**Aluminium vacancies: calculated maximum gap near the Fermi level and defect formation energy**

Listed here are 14 aluminium vacancies together with their maximum gap near the Fermi level and defect formation energy, as calculated in GPAW at the PBEsol level.

```
crystal,crystal structure,defect,max. gap near the Fermi level (eV),defect formation energy (eV)
Al4Sb3P,P-43m,"Al vacancy, cell of 31 atoms",0.579,2.409
Al2SeS,–,"Al vacancy (next to 1 Al and 3 Se), sheet, cell of 35 atoms",1.564,2.490
Al5InSb6,C222,"Al vacancy (site 2 of 3), cell of 23 atoms",0.706,2.512
Al3GaSb4,P-43m,"Al vacancy, cell of 31 atoms",0.215,2.634
GaAl3As4,Cm,"Al vacancy (site 3 of 3), cell of 31 atoms",1.145,3.887
Al5SbAs4,I-4m2,"Al vacancy (site 2 of 3), cell of 29 atoms",0.907,3.930
Al2InAsP2,P3m1,"Al vacancy (next to 1 As and 3 P), cell of 23 atoms",1.190,4.535
Al2InP3,Imm2,"Al vacancy, cell of 29 atoms",1.332,5.093
MgAl2Se2S2,I4_1md,"Al vacancy, cell of 27 atoms",1.459,5.338
Y3Al2InN6,P31m,"Al vacancy, cell of 35 atoms",0.774,8.264
ZnAl4CdO8,Cm,"Al vacancy (site 2 of 4), cell of 27 atoms",1.961,10.753
AlInO3,R32,"Al vacancy, cell of 39 atoms",2.415,11.877
MgZnAl4O8,F-43m,"Al vacancy, cell of 27 atoms",3.776,12.001
NaAlSi2O6,C2/c,"Al vacancy, cell of 39 atoms",5.119,13.438
```

On the whole, the defect formation energy tends to be higher where the maximum gap near the Fermi level is larger. Compare the Al vacancy in Al2SeS and the Al vacancy in Y3Al2InN6: the maximum gap near the Fermi level is larger for the Al vacancy in Al2SeS (1.564 eV as opposed to 0.774 eV), yet the defect formation energy of the Al vacancy in Al2SeS is lower, at 2.490 eV against 8.264 eV. Of the crystals listed, the Al vacancy in NaAlSi2O6 has the largest maximum gap near the Fermi level (5.119 eV) and the Al vacancy in Al3GaSb4 the smallest (0.215 eV). The defects are neutral, and their energies are for atoms exchanged with the pure elements.